## Calculated density and Fermi velocity of crystals of space group P4/mmm that contain selenium

This table collects calculated density and Fermi velocity for 9 crystals of space group P4/mmm that contain selenium. The calculations were carried out in VASP with PBEsol.

| crystal | density (g/cm³) | mean Fermi velocity (×10⁵ m/s) |
|---|---|---|
| LiInSe | 4.539 | 7.195 |
| CuSe3 | 5.973 | 11.775 |
| ZnSnSe2 | 6.326 | 8.371 |
| TeSe | 6.394 | 14.680 |
| CdSnSe2 | 6.673 | 7.414 |
| CuGeTeSe | 6.951 | 6.373 |
| MgHgTeSe | 7.327 | 7.559 |
| HgSnSe2 | 8.121 | 8.350 |
| Pt2SeS | 12.538 | 10.737 |

- Of the crystals in the table, TeSe has the highest Fermi velocity (14.680 ×10⁵ m/s) and CuGeTeSe has the lowest Fermi velocity (6.373 ×10⁵ m/s).
- I could not find a clear connection between the density and the Fermi velocity in these results.
- In the series ZnSnSe2 8.371 ×10⁵ m/s, CdSnSe2 7.414 ×10⁵ m/s, HgSnSe2 8.350 ×10⁵ m/s, only one element changes, moving down its group, but the Fermi velocity does not rise or fall consistently.